### Table of change in volume per atom and distance to the site's neighbours for point defects in crystals that contain fluorine

Listed here are change in volume per atom and distance to the site's neighbours for 7 point defects in crystals that contain fluorine. The values were obtained from calculations with PBE+D3(BJ) in GPAW.

```
crystal	crystal structure	defect	change in volume (%)	mean distance to neighbours (Å)
TiSnF8	Cmmm	Pb-doped, cell of 40 atoms	4.2	2.08
BaCdSbF	P4/nmm	25% Te	1.0	3.00
SbAsF6	Pm	Si-doped, cell of 32 atoms	0.2	1.63
KYI2F2	R3m	Te-doped, cell of 24 atoms	-0.1	3.20
In2BiF	P4/nmm	12.5% Se	-1.0	2.90
BiF5	I4/m	Ir-doped, cell of 24 atoms	-1.6	1.90
BaSnF4	P4/nmm	Sb-doped, cell of 24 atoms	-3.0	2.16
```

Pb-doped TiSnF8 shows the largest change in volume per atom of the table and Sb-doped BaSnF4 the smallest. No consistent tendency links the distance to the site's neighbours to the change in volume per atom among the listed crystals.